**Crystals that contain indium, calculated formation energy and effective electron mass**

Below are formation energy and effective electron mass of 10 crystals that contain indium. We calculated them with GPAW 26.7.0 at the PBEsol level. The column for mean atomic mass comes from the formula alone.

```
crystal	mean atomic mass (u)	formation energy (eV/atom)	electron mass (mₑ)
NaLiIn2Te4 (I422)	96.25	-0.5188	0.2
RbInS2 (I-42d)	66.10	-0.9397	0.3
Al3Ga2InAs6 (Pm)	65.40	-0.3414	0.1
ScIn2N3 (Cmc2_1)	52.77	-0.5802	0.4
NaInS2 (I-42d)	50.48	-0.8787	0.3
Al4In2AsP5 (P3m1)	47.28	-0.4115	0.4
ScInCu2O4 (C2/m)	43.86	-1.7547	0.5
Sc2InCu3O6 (C2/m)	40.95	-1.9639	0.7
Sc3Al3In2N8 (C2/m)	34.84	-1.1072	0.5
KInP2O7 (C2)	29.81	-2.1349	0.6
```

Sc2InCu3O6 has the largest effective electron mass here (0.7 mₑ). Al3Ga2InAs6 has the smallest (0.1 mₑ). The mean atomic mass and the effective electron mass tend to move in opposite directions. Compare NaLiIn2Te4 (mean atomic mass 96.25 u, effective electron mass 0.2 mₑ) with Al3Ga2InAs6 (mean atomic mass 65.40 u, effective electron mass 0.1 mₑ). Here the crystal with the higher mean atomic mass has the larger effective electron mass. The 3 crystals that contain oxygen have a mean effective electron mass of 0.6 mₑ. The others average 0.3 mₑ. Not every crystal here is known to be makeable. Calculations like these cannot settle that. Some exist only on paper.